# Table of ionisation energy and electron affinity for films with (11-20) faces that contain sulfur

The table lists the ionisation energy and electron affinity of 11 films with (11-20) faces that contain sulfur. All values were calculated with revPBE in GPAW 26.7.0. The structures used here were not relaxed with the same method. Their relaxation had been done with PBEsol.

| crystal | crystal structure | film | ionisation energy (eV) | electron affinity (eV) |
|---|---|---|---|---|
| ZnHgS2(11-20) | P3m1 | 7.9 Å | 5.82 | 4.134 |
| MgZnHgS3(11-20) | P3m1 | 4.0 Å | 6.27 | 3.292 |
| GaCuSO(11-20) | P3m1 | 3.5 Å | 5.32 | 3.716 |
| Mg2ZnS3(11-20) | P-3m1 | 9.1 Å | 4.90 | 3.736 |
| Zn4SeS3(11-20) | P3m1 | 5.7 Å | 5.98 | 3.248 |
| MgZn2HgS4(11-20) | P3m1 | 9.8 Å | 5.85 | 3.904 |
| Pb2SeS(11-20) | R-3m | 10.6 Å | 4.21 | 4.150 |
| CdPbSeS(11-20) | R3m | 8.1 Å | 4.75 | 3.433 |
| MgZn2CdS4(11-20) | P3m1 | 5.9 Å | 6.04 | 3.353 |
| Zn2TeS(11-20) | R3m | 8.1 Å | 5.39 | 3.384 |
| CdZnS2(11-20) | P3m1 | 3.9 Å | 6.16 | 3.260 |

As a rule, a larger electron affinity goes with a lower ionisation energy in this table. ZnHgS2(11-20) and CdPbSeS(11-20) form an exception. ZnHgS2(11-20) has the larger electron affinity of the two, with 4.134 eV against 3.433 eV. Its ionisation energy, however, is higher, with 5.82 eV against 4.75 eV. ZnHgS2(11-20) has an electron affinity of 4.134 eV, close to the 4.150 eV of Pb2SeS(11-20). Its ionisation energy of 5.82 eV is clearly apart from the 4.21 eV of Pb2SeS(11-20).